Calculated band gap, electron affinity and ionisation energy of sheets that contain chlorine

Each row of the table below is one of 9 sheets that contain chlorine. The columns give the band gap, electron affinity and ionisation energy, which we calculated with WC in GPAW. As a first step, done beforehand, the crystal structures had been relaxed with PBEsol.

| crystal | band gap (eV) | electron affinity (eV) | ionisation energy (eV) |
|---|---|---|---|
| CrClO | 0.71 | 4.84 | 5.55 |
| CdBiSe2Cl | 0.72 | 4.89 | 5.61 |
| ZrHfP2ICl | 1.08 | 4.49 | 5.57 |
| ZrHfP2Cl2 | 1.16 | 4.72 | 5.88 |
| CdBiS2Cl | 1.20 | 4.63 | 5.83 |
| MnCdBr2Cl2 | 1.98 | 4.11 | 6.09 |
| MnCdCl4 | 2.07 | 4.16 | 6.23 |
| InClO | 2.75 | 4.92 | 7.67 |
| CdBiClO2 | 3.22 | 3.43 | 6.65 |

As a rule, a higher ionisation energy went along with a larger band gap in this table. The rule was a tendency, and it had exceptions. The trend did not hold for every pair. CdBiSe2Cl had the higher ionisation energy (5.61 eV against 5.57 eV), yet its band gap (0.72 eV) was smaller than that of ZrHfP2ICl (1.08 eV). It was also useful to average by group. For the 3 crystals that contain oxygen, the mean ionisation energy came to 6.62 eV, compared with 5.87 eV for the remaining crystals. The ionisation energy was highest for InClO at 7.67 eV and lowest for CrClO at 5.55 eV.